### Density, volume per atom and density of states near the Fermi level across crystals that contain sulfur

The table lists the density, volume per atom and density of states near the Fermi level of 10 crystals that contain sulfur, calculated with LDA in SIESTA.

```
crystal           structure  density (g/cm³)  volume per atom (Å³)  DOS within 0.2 eV of the Fermi level (states/eV per atom)
KGaSO                  Pmm2            3.311                 19.67                                                       0.10
KNbS3      cubic perovskite            3.448                 21.98                                                       0.43
TaVH2S6                  R3            4.848                 14.60                                                       0.31
PdPtS4                 P2/m            7.364                 16.15                                                       0.25
NbReTeS3               P3m1            7.489                 18.59                                                       0.62
HfWSeS3                P3m1            7.732                 19.24                                                       0.18
ReMoSe3S               P3m1            8.114                 18.80                                                       0.57
PtW2S6                 P3m1            8.129                 17.14                                                       0.37
Pt3Se5S                  Cm            9.663                 19.33                                                       0.23
Hg4Te2SeS            P4/mmm           10.001                 24.26                                                       0.50
```

These results do not tie the density to the volume per atom in any consistent way. Mean atomic mass divided by volume per atom gives the density. A factor of 1.6605 turns u per Å³ into g/cm³.